### Table of formation energy, density of states near the Fermi level and volume per atom for crystals of space group P4/mmm

This page collects 14 crystals of space group P4/mmm together with their formation energy, density of states near the Fermi level and volume per atom, which we calculated with r2SCAN using VASP 6.6.1. The mean atomic mass in the table was not calculated but simply worked out from each formula.

```
crystal     formation energy (eV/atom)  DOS within 0.2 eV of the Fermi level (states/eV per atom)  mean atomic mass (u)  volume per atom (Å³)
GaPt6Sb                          -0.33                                                       0.38                 170.2                 15.79
CdSb                              0.12                                                       0.45                 117.1                 27.86
Nb6PtRh                          -0.19                                                       0.90                 106.9                 17.15
Mg2ZnGeO4                        -1.93                                                       0.05                  31.3                 10.54
ZrHfRu4Si4                       -0.81                                                       0.35                  78.6                 15.42
RuW                               0.09                                                       0.94                 142.5                 14.80
Ba2TiRuO6                        -2.76                                                       0.14                  52.0                 12.84
TaAlW4Mo2                         0.06                                                       0.72                 141.9                 15.97
ScP2S4Br                         -0.52                                                       0.26                  39.4                 23.42
VGa                              -0.25                                                       0.69                  60.3                 13.74
CdSnSe2                          -0.52                                                       0.17                  97.3                 24.93
Ga2Cu                            -0.08                                                       0.24                  67.7                 15.20
ZrTaGe2                          -0.38                                                       0.50                 104.4                 19.02
MgZn3Bi2S                         0.11                                                       0.34                  95.8                 25.62
```

Sorting the table by mean atomic mass shows the density of states near the Fermi level mostly rising with it, so crystals with a higher mean atomic mass usually have a higher density of states near the Fermi level. One exception to this is GaPt6Sb, which has a higher mean atomic mass than Nb6PtRh (170.2 u against 106.9 u), yet its density of states near the Fermi level of 0.38 states/eV per atom is lower than the 0.90 states/eV per atom of Nb6PtRh.